**Calculated work function and density of states near the Fermi level for films with (001) faces**

Listed below are 6 films with (001) faces together with their work function and density of states near the Fermi level. All values were obtained from RPBE calculations performed in VASP. Prior to these calculations, all structures had been relaxed using LDA.

| crystal | crystal structure | film | work function (eV) | DOS within 0.2 eV of the Fermi level (states/eV per atom) |
|---|---|---|---|---|
| PdSi(001) | Pnma | 12.1 Å | 4.47 | 0.42 |
| PdSe2(001) | Pa-3 | 12.2 Å | 4.66 | 0.45 |
| Ti2N(001) | I4_1/amd | 10.9 Å | 3.35 | 0.58 |
| MnGe(001) | P2_13 | 9.2 Å | 4.13 | 0.64 |
| Al2CoRu(001) | P2_1 | 9.3 Å | 4.38 | 1.07 |
| CoNi2CuPt2(001) | – | 12 Å, Co at the surface | 5.08 | 1.21 |

The values of the work function and of the density of states near the Fermi level appear unrelated across these crystals. The work function ranges from 3.35 eV for Ti2N(001) to 5.08 eV for CoNi2CuPt2(001).